# Energy above the bulk and minimum direct gap of sheets that contain gallium, calculated values

The table below gives the energy above the bulk and minimum direct gap of 12 sheets that contain gallium, all calculated with PBE+D3(BJ) in VASP 6.6.1.

```
crystal               form  energy above the bulk (J/m²)  minimum direct gap (eV)
GaSb2AsP2     single layer                          0.47                    0.778
GaSb3Te2Se4   single layer                          0.46                    0.746
Ga2Sb4Te3Se6      2 layers                          0.45                    0.393
Ga3TlGe4Te4   single layer                          0.37                    0.425
Ga4Te2SeS         3 layers                          0.31                    0.924
Ga2In2TeSe3       2 layers                          0.31                    0.929
GaIn3Se3S         2 layers                          0.30                    1.179
Ga6SeS5       single layer                          0.29                    2.415
AlGaTe2           2 layers                          0.29                    1.593
Ga8Se5S3      single layer                          0.29                    2.271
Ga3InSe2S2    single layer                          0.29                    2.045
Ga4N3Cl3      single layer                          0.24                    2.242
```

Of the crystals in the table, Ga6SeS5 has the largest minimum direct gap, 2.415 eV, and Ga2Sb4Te3Se6 the smallest minimum direct gap, 0.393 eV. On the whole, the energy above the bulk is lower where the minimum direct gap is larger.

GaSb2AsP2 and Ga2Sb4Te3Se6 go against this. The minimum direct gap of GaSb2AsP2 is larger (0.778 eV against 0.393 eV), but its energy above the bulk is higher (0.47 J/m² against 0.45 J/m²). The mean minimum direct gap is 0.835 eV for the 6 crystals that contain tellurium and 1.822 eV for the remainder.